Calculations with r2SCAN, performed in VASP, provide the maximum atomic spin moments of the 10 crystals that contain oxygen shown below. The calculations start from structures previously relaxed with PBE+U. The mean atomic mass is not a calculated result but follows directly from the chemical formula.

| crystal | structure | max. spin moment of an atom (μB) | mean atomic mass (u) |
|---|---|---|---|
| Li5Ni2O2F5 | I4/mmm | 1.6 | 19.93 |
| Na6NiO4 | Cmc2_1 | 1.6 | 23.69 |
| Ca2Ni2SiO7 | P-42_1m | 1.9 | 28.14 |
| Ca7VCo2O12 | R32 | 1.0 | 29.15 |
| RbK5Mn2O7 | Pc | 2.9 | 33.52 |
| Sc2V3BiO9 | Cmc2_1 | 1.8 | 39.71 |
| Sr2NiTeO6 | I4/m | 1.7 | 45.75 |
| CaFe2Sb3O8 | Ama2 | 4.0 | 46.07 |
| VCr3Tl2O8 | R-3m | 3.0 | 53.12 |
| Ba2GaCoO5 | Ima2 | 2.7 | 53.70 |

Values of the maximum atomic spin moment extend from 4.0 μB in the case of CaFe2Sb3O8 to 1.0 μB in the case of Ca7VCo2O12. Crystals with a higher mean atomic mass generally have a larger maximum atomic spin moment as well.

The tendency does not hold for Sr2NiTeO6 and Ca2Ni2SiO7: Sr2NiTeO6 has the higher mean atomic mass of the two, 45.75 u against 28.14 u, but its maximum atomic spin moment, 1.7 μB, is smaller than that of Ca2Ni2SiO7, 1.9 μB. Although the mean atomic mass of Sr2NiTeO6 (45.75 u) is close to that of CaFe2Sb3O8 (46.07 u), the two crystals differ markedly in maximum atomic spin moment, with 1.7 μB and 4.0 μB.